## Calculated values of formation energy, mean nearest-neighbour distance, transverse speed of sound and shear modulus for crystals of space group P4/mmm that contain chlorine

Calculations with PET-OMAD-S, carried out in UPET, gave the formation energy, mean nearest-neighbour distance, transverse speed of sound and shear modulus of 14 crystals of space group P4/mmm that contain chlorine shown in the table.

```json
[
  {"crystal": "CsPbI2Cl", "formation energy (eV/atom)": -1.256, "mean nearest-neighbour distance (Å)": 3.2121, "transverse speed of sound (km/s)": 1.18, "shear modulus (GPa)": 7},
  {"crystal": "CsSnI2Cl", "formation energy (eV/atom)": -1.207, "mean nearest-neighbour distance (Å)": 3.1455, "transverse speed of sound (km/s)": 1.40, "shear modulus (GPa)": 8},
  {"crystal": "CsPbICl2", "formation energy (eV/atom)": -1.389, "mean nearest-neighbour distance (Å)": 3.1109, "transverse speed of sound (km/s)": 1.21, "shear modulus (GPa)": 7},
  {"crystal": "CsPbBrCl2", "formation energy (eV/atom)": -1.488, "mean nearest-neighbour distance (Å)": 3.0663, "transverse speed of sound (km/s)": 1.29, "shear modulus (GPa)": 7},
  {"crystal": "CsSnICl2", "formation energy (eV/atom)": -1.335, "mean nearest-neighbour distance (Å)": 3.0493, "transverse speed of sound (km/s)": 1.49, "shear modulus (GPa)": 9},
  {"crystal": "Cs2InTlCl6", "formation energy (eV/atom)": -1.423, "mean nearest-neighbour distance (Å)": 2.8614, "transverse speed of sound (km/s)": 1.46, "shear modulus (GPa)": 9},
  {"crystal": "Ca6BiPCl6", "formation energy (eV/atom)": -1.932, "mean nearest-neighbour distance (Å)": 2.8253, "transverse speed of sound (km/s)": 2.85, "shear modulus (GPa)": 24},
  {"crystal": "Ca6SbPCl6", "formation energy (eV/atom)": -1.978, "mean nearest-neighbour distance (Å)": 2.8229, "transverse speed of sound (km/s)": 3.09, "shear modulus (GPa)": 25},
  {"crystal": "Ca6AsPCl6", "formation energy (eV/atom)": -2.058, "mean nearest-neighbour distance (Å)": 2.8134, "transverse speed of sound (km/s)": 3.33, "shear modulus (GPa)": 29},
  {"crystal": "Cs2GaTlCl6", "formation energy (eV/atom)": -1.386, "mean nearest-neighbour distance (Å)": 2.7869, "transverse speed of sound (km/s)": 1.61, "shear modulus (GPa)": 11},
  {"crystal": "Cs4SnPbCl12", "formation energy (eV/atom)": -1.492, "mean nearest-neighbour distance (Å)": 2.7586, "transverse speed of sound (km/s)": 1.27, "shear modulus (GPa)": 6},
  {"crystal": "NaAgCl2", "formation energy (eV/atom)": -1.127, "mean nearest-neighbour distance (Å)": 2.7398, "transverse speed of sound (km/s)": 1.84, "shear modulus (GPa)": 14},
  {"crystal": "Cs2AuPCl6", "formation energy (eV/atom)": -1.089, "mean nearest-neighbour distance (Å)": 2.6522, "transverse speed of sound (km/s)": 1.78, "shear modulus (GPa)": 14},
  {"crystal": "K2PtCl4", "formation energy (eV/atom)": -1.374, "mean nearest-neighbour distance (Å)": 2.5572, "transverse speed of sound (km/s)": 1.59, "shear modulus (GPa)": 9}
]
```

The transverse speed of sound ranged from 1.18 km/s for CsPbI2Cl to 3.33 km/s for Ca6AsPCl6. In most cases, a higher shear modulus was accompanied by a higher transverse speed of sound. An exception was CsPbI2Cl, whose shear modulus of 7 GPa exceeded the 6 GPa of Cs4SnPbCl12, while its transverse speed of sound of 1.18 km/s was lower than the 1.27 km/s of Cs4SnPbCl12. The transverse speed of sound fell steadily down the group, as shown by the series Ca6AsPCl6 3.33 km/s, Ca6SbPCl6 3.09 km/s, Ca6BiPCl6 2.85 km/s. A mean transverse speed of sound of 3.09 km/s was found for the 3 crystals that contain calcium, against 1.47 km/s for the others.

These calculations did not establish whether every crystal listed can be synthesised. Some are known only as hypothetical structures.